Calculated shear modulus, density, bulk modulus and transverse speed of sound for 6 crystals that contain iron. Method: PBE. Code: SIESTA.

\begin{tabular}{lrrrr}
\hline
crystal & shear modulus (GPa) & density (g/cm³) & bulk modulus (GPa) & transverse speed of sound (km/s) \\
\hline
FeCu2H6 (Fm-3m) & 12 & 5.551 & 112 & 1.5 \\
FeAgAs (P4/nmm) & 38 & 8.351 & 115 & 2.1 \\
FeCo (CsCl type) & 99 & 8.200 & 202 & 3.5 \\
Al2FeRh (Heusler) & 111 & 6.919 & 190 & 4.0 \\
Fe3SnC (Pm-3m) & 124 & 8.791 & 223 & 3.8 \\
FeIr3 (Cu3Au type) & 137 & 18.712 & 267 & 2.7 \\
\hline
\end{tabular}

Sorting by density roughly sorts by bulk modulus too. A higher density mostly goes with a higher bulk modulus. FeAgAs is an exception with respect to FeCo. Its density is higher (8.351 g/cm³ against 8.200 g/cm³), but its bulk modulus is lower (115 GPa against 202 GPa). For density, FeIr3 is at the top with 18.712 g/cm³ and FeCu2H6 at the bottom with 5.551 g/cm³.